## Band gap, ionisation energy and surface energy across films that contain fluorine

For 7 films that contain fluorine we have calculated the band gap, ionisation energy and surface energy with PBEsol+D3, using SIESTA, and the results are collected in the following table.

| crystal | crystal structure | film | band gap (eV) | ionisation energy (eV) | surface energy (J/m²) |
|---|---|---|---|---|---|
| MgF2(100) | rutile | 11.7 Å | 6.315 | 9.2 | 1.0 |
| BaIF(100) | P4/nmm | 4.6 Å | 4.811 | 6.2 | 0.4 |
| NaAsF6(001) | Fm-3m | 8.1 Å | 4.765 | 9.7 | 0.2 |
| CaCdF4(100) | Pmmn | 5.8 Å | 3.773 | 6.6 | 0.9 |
| ZnF2(110) | rutile | 10.2 Å | 3.382 | 7.9 | 0.9 |
| Sn2IF3(110) | Cmcm | 8.1 Å | 2.819 | 5.5 | 0.3 |
| Li4NF(001) | I4_1/a | 7.4 Å | 1.175 | 2.1 | 1.2 |

- On the whole, crystals with a higher ionisation energy also tend to have a larger band gap, although the trend is not without exceptions.
- The tendency does not hold for ZnF2(110) and BaIF(100). With a higher ionisation energy (7.9 eV against 6.2 eV), ZnF2(110) still has a smaller band gap (3.382 eV against 4.811 eV).
- Of the crystals in the table, MgF2(100) has the largest band gap, 6.315 eV, and Li4NF(001) the smallest, 1.175 eV.